## Crystals that contain aluminium: density and mean nearest-neighbour distance

We calculate the density and mean nearest-neighbour distance of 17 crystals that contain aluminium. We use SevenNet-0 and run the calculations in SevenNet. The table below shows the results. No calculation gives the mean atomic mass. We take it from the formula.

| crystal | density (g/cm³) | mean atomic mass (u) | mean nearest-neighbour distance (Å) |
|---|---|---|---|
| ZrTaAlC3 (Imm2) | 8.048 | 56 | 2.221 |
| LaAlPbO4 (I4mm) | 7.821 | 62 | 2.113 |
| Al4AgRhRu2 (R-3m) | 7.695 | 65 | 2.560 |
| Ce2AlRuO6 (P4/mmm) | 7.267 | 50 | 2.050 |
| Al4W (I4/m) | 6.355 | 58 | 2.660 |
| AlGaIn2N4 (I-42m) | 5.879 | 48 | 2.000 |
| BaZrAl2O6 (P4/mmm) | 5.772 | 38 | 2.018 |
| AlGa5N6 (P3m1) | 5.508 | 38 | 1.948 |
| Li6AlIn5 (P3m1) | 4.487 | 54 | 2.904 |
| YSc2Al2N5 (Immm) | 4.478 | 30 | 2.129 |
| ZnAl2SiO6 (P4/mmm) | 4.153 | 24 | 1.905 |
| Al4GaBN6 (P3m1) | 3.754 | 23 | 1.818 |
| AlN (zinc blende) | 3.196 | 20 | 1.905 |
| Al5GaP3N3 (Cm) | 3.084 | 28 | 2.062 |
| Al6Ga2SbP7 (Cm) | 3.061 | 40 | 2.387 |
| Al6AsP5 (R3) | 2.549 | 33 | 2.389 |
| AlPO4 (P3_121) | 2.450 | 20 | 1.574 |

Crystals with a higher mean atomic mass mostly have a larger mean nearest-neighbour distance as well. An exception is Ce2AlRuO6 against Al6AsP5. Its mean atomic mass is higher (50 u against 33 u), yet its mean nearest-neighbour distance is smaller (2.050 Å against 2.389 Å). These results say nothing about whether each crystal can be made. Some of the crystals exist only on paper.